**Densities of states near the Fermi level of crystals of space group Pnma: calculated values**

We calculated the densities of states near the Fermi level of 7 crystals of space group Pnma with PBEsol, running VASP, and the values are set out in the table below. Relaxation of the crystal structures had been carried out earlier, with PBE. The mean atomic mass was not a result of the calculations. It followed directly from the formula.

<table>
<tr><th>crystal</th><th>DOS within 0.2 eV of the Fermi level (states/eV per atom)</th><th>mean atomic mass (u)</th></tr>
<tr><td>PdSi</td><td>0.287</td><td>67.3</td></tr>
<tr><td>VAs</td><td>0.612</td><td>62.9</td></tr>
<tr><td>PdGe</td><td>0.279</td><td>89.5</td></tr>
<tr><td>IrSi</td><td>0.400</td><td>110.2</td></tr>
<tr><td>PtGe</td><td>0.258</td><td>133.9</td></tr>
<tr><td>CrP</td><td>0.885</td><td>41.5</td></tr>
<tr><td>ZrTe</td><td>0.431</td><td>109.4</td></tr>
</table>

The values of the density of states near the Fermi level spanned the range between PtGe, with 0.258 states/eV per atom, and CrP, with 0.885 states/eV per atom. The density of states near the Fermi level and the mean atomic mass largely ran against each other: a higher density of states near the Fermi level usually came with a lower mean atomic mass. This did not hold for IrSi and PdGe. The density of states near the Fermi level of IrSi was higher (0.400 states/eV per atom against 0.279 states/eV per atom), while its mean atomic mass was higher (110.2 u against 89.5 u). The comparison of ZrTe with PdSi gave one more exception. In spite of the higher density of states near the Fermi level of ZrTe, 0.431 states/eV per atom compared with 0.287 states/eV per atom, its mean atomic mass of 109.4 u was higher than the 67.3 u of PdSi.